Here we list change in volume per atom and substitution energy for 17 point defects in crystals that contain aluminium. The calculations used PET-OMat-S and were run in UPET 0.3.1.

| crystal | crystal structure | defect | change in volume (%) | substitution energy (eV) |
|---|---|---|---|---|
| LuAl3O6 | R3 | Hg-doped, cell of 40 atoms | 2.322 | 8.0 |
| Sc2AlInO6 | R3 | Pb-doped, cell of 40 atoms | 4.192 | 6.3 |
| ZrHfAl4C5 | R3m | Hg-doped, cell of 33 atoms | 2.774 | 5.3 |
| NbAlO4 | Pbcn | Sn-doped, cell of 48 atoms | 2.016 | 4.1 |
| InAlN2 | P3m1 | Sn-doped, +1.6% biaxial strain in the (0001) plane, cell of 36 atoms | 1.264 | 3.0 |
| AlInCu2O4 | P-3m1 | Si-doped, cell of 32 atoms | -0.671 | 2.7 |
| Al2Pt | I4/mmm | Cu-doped, +1% biaxial strain in the (001) plane, cell of 24 atoms | -0.965 | 2.2 |
| Al4GaN5 | R3m | Sn-doped, cell of 40 atoms | 1.300 | 2.1 |
| ScZnAlO4 | R3m | In-doped, −3% biaxial strain in the (0001) plane, cell of 28 atoms | 2.077 | 1.7 |
| GaAl3N4 | Pm | Si-doped, cell of 32 atoms | -1.083 | 1.2 |
| NbAl3 | I4/mmm | Hg-doped, cell of 36 atoms | 1.026 | 1.2 |
| Al3SbAs2 | I-4m2 | Sn-doped, cell of 30 atoms | 0.268 | 1.1 |
| AlGa2P3 | P3m1 | In-doped, cell of 48 atoms | 0.993 | 0.9 |
| SrCaZr2Al8 | R3m | Ti-doped, cell of 48 atoms | -0.431 | 0.8 |
| Al4CuPt | I422 | Si-doped, cell of 24 atoms | -0.542 | 0.4 |
| Zn2Al5 | C2/m | Ga-doped, cell of 35 atoms | 0.487 | 0.1 |
| ZnAl2 | P-3m1 | Ni-doped, −3% biaxial strain in the (0001) plane, cell of 27 atoms | -2.061 | -0.8 |

Among these crystals, the change in volume per atom of Pb-doped Sc2AlInO6 is largest, at 4.192 %. The change in volume per atom of Ni-doped ZnAl2 is smallest, at -2.061 %. The table shows a trend. Where the change in volume per atom is larger, the substitution energy is mostly higher. The trend does not hold for In-doped AlGa2P3 and Cu-doped Al2Pt. Change in volume per atom: 0.993 % for In-doped AlGa2P3, -0.965 % for Cu-doped Al2Pt. Substitution energy: 0.9 eV for In-doped AlGa2P3, 2.2 eV for Cu-doped Al2Pt. So In-doped AlGa2P3 has the larger change in volume per atom, but its substitution energy is lower. Ga-doped Zn2Al5 and Si-doped GaAl3N4 are another exception. Ga-doped Zn2Al5 has the larger change in volume per atom (0.487 % against -1.083 %), but its substitution energy is lower: 0.1 eV against 1.2 eV.

The defects are neutral. Their energies are for atoms exchanged with the pure elements.